Table of maximum zone-centre phonon frequency without LO shift and longitudinal speed of sound for crystals that contain iridium

The table below lists the calculated maximum zone-centre phonon frequency without LO shift and longitudinal speed of sound of 9 crystals that contain iridium, obtained with PET-OMat-S in UPET 0.3.1.

```
crystal     structure  max. phonon at Γ, no LO shift (cm⁻¹)  longitudinal speed of sound (km/s)
Ir4SiGe          R-3m                                 374.3                                 4.3
LiIrS2          P-3m1                                 341.2                                 4.3
Ta2Ir          I4/mcm                                 246.7                                 4.3
AlCuIr           P3m1                                 350.5                                 4.7
MnIr5            Cmmm                                 222.6                                 5.0
Ir7Sb           Fm-3m                                 197.6                                 5.0
AlIrWMo          Pmmm                                 331.5                                 5.2
Mn3PtIrMo3         Pm                                 260.7                                 5.4
Al3RhIr2       P4/mmm                                 398.1                                 5.5
```

No clear connection between longitudinal speed of sound and maximum zone-centre phonon frequency without LO shift can be read from these values.